# Degree of spin polarisation near the Fermi level and mean nearest-neighbour distance of crystals of space group R3m

This table covers 13 crystals of space group R3m. Listed are degree of spin polarisation near the Fermi level and mean nearest-neighbour distance, calculated at the r2SCAN level with VASP 6.6.1.

```
crystal,degree of spin polarisation (%),mean nearest-neighbour distance (Å)
VSi4C5,79,1.890
NiBiO3,99,1.976
CoBiO3,63,1.978
HfNb2CrC4,13,2.205
ZrVSiC,3,2.261
CoNi2Cu2,60,2.469
Fe2Co2Ni,66,2.478
FeCo3Ni,67,2.480
MnCo3Ni,59,2.483
Co3NiRu,30,2.489
Fe2Co2Pt,63,2.505
FeNi2Pd,71,2.509
CrCdTe2,100,2.748
```

Knowing mean nearest-neighbour distance gives no clear indication of degree of spin polarisation near the Fermi level for these crystals. Values of degree of spin polarisation near the Fermi level range from 3 % for ZrVSiC to 100 % for CrCdTe2.